## Computed maximum shift of a host atom, defect formation energy and outward shift of the neighbours for point defects in crystals that contain bismuth

The 16 point defects in crystals that contain bismuth in the table below were calculated with PET-OMAD-S in UPET, and for each we give the maximum shift of a host atom, defect formation energy and outward shift of the neighbours.

| crystal | crystal structure | defect | max. shift of a host atom (Å) | defect formation energy (eV) | mean outward shift of neighbours (Å) |
|---|---|---|---|---|---|
| Pd9Sn2Bi | P4/mmm | Sn-on-Pd antisite (site 3 of 4), cell of 24 atoms | 0.03 | 1.4 | 0.00 |
| Ga3Bi2As | Imm2 | Ga vacancy (next to 2 As and 2 Bi), cell of 29 atoms | 0.47 | 1.3 | -0.30 |
| BiSbTeSe2 | – | Se vacancy (next to 1 Bi and 2 Sb), sheet, cell of 19 atoms | 0.16 | 1.2 | -0.04 |
| AlInBiAs | Pmm2 | Bi-on-Al antisite, cell of 32 atoms | 0.37 | 1.1 | 0.30 |
| La2BiO2 | I4/mmm | Bi vacancy, cell of 24 atoms | 0.05 | 1.0 | -0.02 |
| Ga3BiP2 | I-4m2 | Ga vacancy (next to 2 Bi and 2 P), cell of 29 atoms | 0.46 | 0.8 | -0.30 |
| Al2BiSb | Pm | Sb-on-Al antisite (site 6 of 6), cell of 24 atoms | 0.23 | 0.8 | 0.22 |
| Pd3Bi2S2 | R-3m | Bi-on-S antisite, cell of 28 atoms | 0.48 | 0.8 | 0.14 |
| BiSbTe3 | – | Bi-on-Te antisite (next to 2 Bi and 1 Sb), sheet, cell of 20 atoms | 0.10 | 0.7 | -0.08 |
| GaBi | zinc blende | Ga-on-Bi antisite, cell of 32 atoms | 0.27 | 0.7 | -0.27 |
| In7Bi | P-6m2 | In vacancy (site 2 of 3), cell of 23 atoms | 0.09 | 0.3 | -0.05 |
| PtBiTe | P2_13 | Te-on-Bi antisite, cell of 24 atoms | 0.05 | 0.3 | -0.04 |
| Bi7AsSe4 | P3m1 | As-on-Bi antisite (site 2 of 7), cell of 36 atoms | 0.16 | 0.2 | -0.10 |
| Ge2BiSbTe5 | Cm | Sb-on-Bi antisite, cell of 36 atoms | 0.24 | 0.2 | -0.05 |
| La4Cu3Bi8 | P-4m2 | Cu vacancy (site 1 of 3), cell of 29 atoms | 0.09 | 0.0 | -0.08 |
| ScBiTe2Se | – | Se-on-Te antisite (next to 2 Bi and 1 Sc), sheet, cell of 20 atoms | 0.09 | -0.4 | -0.03 |

In this table, the outward shift of the neighbours shows no clear dependence on the defect formation energy. Averaged over the 3 crystals that contain gallium, the outward shift of the neighbours is -0.29 Å. For the remaining crystals it is 0.01 Å. Each defect is neutral, and its energy is defined for atoms exchanged with the pure elements.